**Computed electronic permittivity, mean nearest-neighbour distance and maximum zone-centre phonon frequency without LO shift for crystals that contain lanthanum**

Calculations with PBE in VASP have now been completed for 17 crystals that contain lanthanum, and the table presents the resulting electronic permittivity, mean nearest-neighbour distance and maximum zone-centre phonon frequency without LO shift.

| crystal | electronic relative permittivity | mean nearest-neighbour distance (Å) | max. phonon at Γ, no LO shift (cm⁻¹) |
|---|---|---|---|
| La2TeO2 (I4/mmm) | 7.0 | 2.6319 | 405 |
| LaAgSO (P4/nmm) | 7.0 | 2.5374 | 441 |
| KLaTi2O6 (Fm-3m) | 6.7 | 2.1299 | 804 |
| LaTaO4 (P-4m2) | 6.1 | 2.1667 | 626 |
| La2TiZnO6 (R-3) | 5.6 | 2.0670 | 682 |
| La2SO2 (P-3m1) | 5.2 | 2.5486 | 393 |
| La2ScAlO6 (R-3) | 4.9 | 2.0457 | 693 |
| La2O3 (P-3m1) | 4.8 | 2.4425 | 427 |
| KLaSn2O6 (P4/mmm) | 4.7 | 2.2110 | 699 |
| LaAlO3 (R-3c) | 4.7 | 2.0359 | 727 |
| LaScAl2O6 (R32) | 4.7 | 1.9773 | 734 |
| LaNbSi2O8 (I-4m2) | 4.6 | 1.7556 | 1006 |
| LaBr3 (P6_3/m) | 4.4 | 3.1025 | 148 |
| LaClO (P4/nmm) | 4.3 | 2.6610 | 448 |
| La2MoO6 (R-3) | 4.2 | 2.0212 | 783 |
| LaCl3 (P6_3/m) | 3.7 | 2.9567 | 240 |
| LaBO3 (P2_1/m) | 3.7 | 1.5868 | 1234 |

A comparison of maximum zone-centre phonon frequency without LO shift and electronic permittivity across the table reveals no clear trend. LaAgSO and LaClO show that a similar maximum zone-centre phonon frequency without LO shift need not imply a similar electronic permittivity: their maximum zone-centre phonon frequencies without LO shift are 441 cm⁻¹ and 448 cm⁻¹, their electronic permittivities 7.0 and 4.3. It should be stated that calculations of this kind do not establish whether all of these crystals can be made, and some of them exist only on paper.